## Crystals of space group Cmme: calculated net spin moment per atom, mean nearest-neighbour distance and density

Listed below are 8 crystals of space group Cmme together with their net spin moment per atom, mean nearest-neighbour distance and density, as calculated with PBEsol in VASP.

```
crystal  net moment per atom (μB)  mean nearest-neighbour distance (Å)  density (g/cm³)
Fe2Ni                       1.696                               2.3975            8.745
MnFe2                       1.678                               2.3886            8.587
NdClO                       0.000                               2.5623            6.155
TaVCo6                      0.511                               2.4447           10.856
FeCoNiW                     0.501                               2.4937           12.898
MnFe                        1.421                               2.3786            8.612
FeCo                        2.097                               2.4056            8.781
CoCu3                       0.416                               2.4149            9.270
```

On the whole, the net spin moment per atom is smaller in crystals whose mean nearest-neighbour distance is larger, although not in every case. A counterexample is provided by FeCo and MnFe. With a mean nearest-neighbour distance of 2.4056 Å, FeCo lies above MnFe at 2.3786 Å, but its net spin moment per atom, at 2.097 μB, is larger than the 1.421 μB found for MnFe.